# Crystals of three elements: densities of states near the Fermi level

The densities of states near the Fermi level given here for 10 crystals of three elements are computed values. They come from revPBE calculations carried out with Quantum ESPRESSO. The atomic positions and cell shapes were taken from a prior PBE relaxation. The mean atomic mass is derived from the formula of each crystal. It is not an output of the calculations.

| crystal | structure | DOS within 0.2 eV of the Fermi level (states/eV per atom) | mean atomic mass (u) |
|---|---|---|---|
| Ni3Sn3Sb | Cm | 0.46 | 93.4 |
| Ni3Cu3Sn2 | R-3m | 0.43 | 75.5 |
| In2Ni3Cu3 | R-3m | 0.54 | 74.5 |
| FePbO2 | P4/mmm | 0.55 | 73.8 |
| RuBiO3 | R3m | 0.53 | 71.6 |
| Hf3Ti2N5 | R-3m | 0.36 | 70.1 |
| RhIrO4 | Cmmm | 0.55 | 59.9 |
| SrRuO3 | Imma | 0.38 | 47.3 |
| Na4PtO4 | I4/m | 1.05 | 39.0 |
| VBC2 | R3m | 0.09 | 21.4 |

Density of states near the Fermi level and mean atomic mass show no clear relation in this table. Splitting the table helps here. The 5 crystals that contain oxygen average 0.61 states/eV per atom in density of states near the Fermi level, and the rest average 0.38 states/eV per atom.